I calculated the substitution energy and gap between filled and empty levels of 10 manganese-doped crystals with r2SCAN, using VASP, and the values are collected below.

```
crystal  crystal structure                      defect  substitution energy (eV)  gap between filled and empty levels (eV)
TaRuSb        half-Heusler  Mn-doped, cell of 24 atoms                      1.51                                     0.000
SiGe           zinc blende  Mn-doped, cell of 32 atoms                      1.59                                     0.000
CuCSN                  R3m  Mn-doped, cell of 32 atoms                      0.62                                     0.000
GaN            zinc blende  Mn-doped, cell of 32 atoms                      1.46                                     0.000
GaAlN2                P3m1  Mn-doped, cell of 48 atoms                      3.36                                     0.000
HfSiO4            I4_1/amd  Mn-doped, cell of 36 atoms                      9.44                                     0.000
CoSi                 P2_13  Mn-doped, cell of 32 atoms                      1.11                                     0.000
KFeSe2                C2/c  Mn-doped, cell of 32 atoms                     -0.42                                     0.061
AlCuO2                R-3m  Mn-doped, cell of 28 atoms                     -0.23                                     0.492
SrTiO3    cubic perovskite  Mn-doped, cell of 40 atoms                      4.21                                     1.793
```

Of all entries, Mn-doped HfSiO4 shows the highest substitution energy, at 9.44 eV, while the lowest substitution energy belongs to Mn-doped KFeSe2, at -0.42 eV. There is no clear pattern connecting the gap between filled and empty levels with the substitution energy in these data. For the 3 crystals that contain oxygen, the substitution energy averages 4.47 eV, while the others average 1.32 eV. The defects are neutral, and their energies refer to atoms exchanged with the pure elements.